Listed are 6 films that contain chromium. For each, work function, net spin moment per atom and density of states near the Fermi level were calculated with revPBE, using SIESTA 5.4.2. Structure relaxation was carried out with PBEsol prior to the calculations reported here.

| crystal | crystal structure | film | work function (eV) | net moment per atom (μB) | DOS within 0.2 eV of the Fermi level (states/eV per atom) |
|---|---|---|---|---|---|
| CrTe(10-10) | NiAs type | 10.5 Å | 4.290 | 1.881 | 0.5 |
| CrNi3(100) | I4/mmm | 5.2 Å | 4.180 | 0.482 | 1.5 |
| Mn2CrFeAs4(010) | – | 12 Å, Fe at the surface | 3.397 | 0.935 | 0.7 |
| MnCrAs2(010) | – | 12 Å, Cr at the surface | 3.280 | 1.000 | 0.7 |
| VMn2CrAs4(010) | – | 12 Å, V at the surface | 2.976 | 0.899 | 0.8 |
| Mn2CrMoAs4(010) | – | 12 Å, Mo at the surface | 2.928 | 0.718 | 0.7 |

Net spin moment per atom and density of states near the Fermi level tend to move in opposite directions across the table. One exception: net spin moment per atom is 0.899 μB for VMn2CrAs4(010) and 0.718 μB for Mn2CrMoAs4(010), while density of states near the Fermi level is 0.8 states/eV per atom for VMn2CrAs4(010) and 0.7 states/eV per atom for Mn2CrMoAs4(010), so the density of states near the Fermi level of VMn2CrAs4(010) is higher despite its larger net spin moment per atom.